Below are 9 crystals that contain hafnium with their transverse speed of sound, density of states near the Fermi level and bulk modulus. All values are calculated, with PBEsol in GPAW.

```
crystal             transverse speed of sound (km/s)  DOS within 0.2 eV of the Fermi level (states/eV per atom)  bulk modulus (GPa)
HfAl3 (Cu3Au type)                              3.26                                                      0.445                 111
ZrHfSiGe (P4/mmm)                               2.46                                                      0.245                 124
ZrHfSiC (P4/mmm)                                3.41                                                      0.192                 163
HfRu (CsCl type)                                2.72                                                      0.228                 214
HfOs (CsCl type)                                2.64                                                      0.144                 241
HfTiC2 (P4/mmm)                                 4.48                                                      0.151                 256
HfC (rock salt)                                 3.88                                                      0.144                 256
HfNbC2 (P4/mmm)                                 4.49                                                      0.298                 289
HfTa3C4 (Pmmm)                                  4.00                                                      0.317                 322
```

The density of states near the Fermi level and the bulk modulus do not appear to be related in any clear way here.